Crystals that contain nickel: density, formation energy and mean nearest-neighbour distance

We calculated the density, formation energy and mean nearest-neighbour distance for 12 crystals that contain nickel with PET-OMat-S in UPET, and the results are listed below. One column is different from the rest: the mean atomic mass follows from the formula and is not a calculated result.

\begin{tabular}{lrrrrr}
\hline
crystal & structure & density (g/cm³) & formation energy (eV/atom) & mean atomic mass (u) & mean nearest-neighbour distance (Å) \\
\hline
Fe3NiP & Pm-3m & 6.067 & 0.462 & 51.4 & 2.2355 \\
Ti2NiS4 & C2/m & 4.183 & -1.143 & 40.4 & 2.3833 \\
Ni4PdPt & R-3m & 11.099 & 0.305 & 89.4 & 2.3838 \\
Al2Ni3Cu3 & R-3m & 7.399 & -0.292 & 52.6 & 2.4699 \\
HfNiGe2 & Pmn2\_1 & 9.724 & -0.359 & 95.6 & 2.4916 \\
Mn2NiSi & I-4m2 & 7.156 & -0.340 & 49.2 & 2.4918 \\
MnFe4Ni8PdPt2 & Fmm2 & 10.575 & -0.104 & 77.8 & 2.5151 \\
Al5NiRh2 & Pmm2 & 5.842 & -0.592 & 49.9 & 2.5152 \\
BaGaNi2Si & I4mm & 5.834 & -0.416 & 70.5 & 2.5343 \\
CrNiSb & half-Heusler & 7.641 & -0.014 & 77.5 & 2.5409 \\
Mn2NiPtSb2 & P-62m & 9.551 & -0.030 & 101.2 & 2.6182 \\
In3NiCu & P3m1 & 8.185 & -0.070 & 93.3 & 2.6614 \\
\hline
\end{tabular}

Of all the crystals in the table, Ni4PdPt has the highest density, 11.099 g/cm³, and Ti2NiS4 has the lowest, 4.183 g/cm³. As a general tendency, the density is higher where the mean atomic mass is higher.

BaGaNi2Si and Mn2NiSi go against this. With 70.5 u, BaGaNi2Si has the higher mean atomic mass (for Mn2NiSi it is 49.2 u), but the density of BaGaNi2Si, 5.834 g/cm³, is lower than that of Mn2NiSi, 7.156 g/cm³. Why is BaGaNi2Si the less dense of the two, even though its atoms are heavier? Each atom takes up more room: 20.1 Å³ against 11.4 Å³ for Mn2NiSi. Density is the mean atomic mass divided by the volume per atom, so the extra room more than makes up for the extra mass.